## A table of computed density of states near the Fermi level and Fermi velocity for crystals that contain aluminium

Computed values of the density of states near the Fermi level and Fermi velocity are given for 10 crystals that contain aluminium. We used WC within Elk. Structural relaxation preceded these calculations and used PBEsol.

| crystal | structure | DOS within 0.2 eV of the Fermi level (states/eV per atom) | mean Fermi velocity (×10⁵ m/s) |
|---|---|---|---|
| AlMo3 | Fm-3m | 0.82 | 4.567 |
| Li2TiAl | Heusler | 0.57 | 3.406 |
| VAlCo2 | Heusler | 0.53 | 2.370 |
| AlGaCo2 | P4/mmm | 0.52 | 2.572 |
| ZrAl3 | Cu3Au type | 0.46 | 7.116 |
| AlNi | CsCl type | 0.41 | 7.038 |
| Li2AlPd | F-43m | 0.36 | 8.558 |
| AlAg | NiAs type | 0.33 | 8.254 |
| AlPt | CsCl type | 0.33 | 9.385 |
| Al3Rh | Cu3Au type | 0.31 | 6.251 |

- AlMo3 has the highest density of states near the Fermi level in the table, at 0.82 states/eV per atom. Al3Rh has the lowest, at 0.31 states/eV per atom.
- A higher Fermi velocity usually goes with a lower density of states near the Fermi level in this set.
- An exception appears for Li2AlPd and Al3Rh. Their Fermi velocities are 8.558 ×10⁵ m/s and 6.251 ×10⁵ m/s, so the Fermi velocity of Li2AlPd is higher. Their densities of states near the Fermi level are 0.36 states/eV per atom and 0.31 states/eV per atom, so the density of states near the Fermi level of Li2AlPd is higher.